Computed distance to the site's neighbours and change in volume per atom for selected point defects in crystals that contain silicon

The values in the table were not taken from experiment but calculated with PBE in GPAW: they gave the distance to the site's neighbours and change in volume per atom of 15 point defects in crystals that contain silicon.

| crystal | crystal structure | defect | mean distance to neighbours (Å) | change in volume (%) |
|---|---|---|---|---|
| SiSn | R-3m | 12.5% Al | 2.58 | -3.4 |
| Si3Ge2 | C2/m | 5.56% B | 2.10 | -3.1 |
| Si3Ge5 | P3m1 | B-doped, cell of 32 atoms | 2.18 | -2.7 |
| SiGe5Sn2 | P3m1 | P-doped, cell of 32 atoms | 2.46 | -1.8 |
| Si2Ge | Cm | 12.5% P | 2.38 | -1.4 |
| Si | Ia-3 | 3.12% As | 2.46 | 0.0 |
| HfPdSi | Pnma | 25% Zr | 3.07 | 0.4 |
| Ti2SiGe | Pmmm | 25% Al | 2.81 | 0.6 |
| Cr3Si | Pm-3n | Al-doped, cell of 32 atoms | 2.56 | 0.7 |
| Si9Ge7 | P3m1 | 14.3% As | 2.47 | 0.7 |
| RuSi | P2_13 | 25% Re | 2.72 | 1.0 |
| ZrHfCo4Si4 | Cmmm | 25% Ge | 2.33 | 2.1 |
| ScCuSi | P-62m | In-doped, cell of 27 atoms | 2.73 | 2.3 |
| Si2GeSn | P-4m2 | Sb-doped, cell of 32 atoms | 2.77 | 2.6 |
| Si5GeN8 | I-4 | Sb-doped, cell of 28 atoms | 2.11 | 4.8 |

Of all entries, Sb-doped Si5GeN8 had the largest change in volume per atom (4.8 %) and SiSn with 12.5% Al the smallest change in volume per atom (-3.4 %). Knowing the change in volume per atom of a crystal in this set did not tell us much about its distance to the site's neighbours.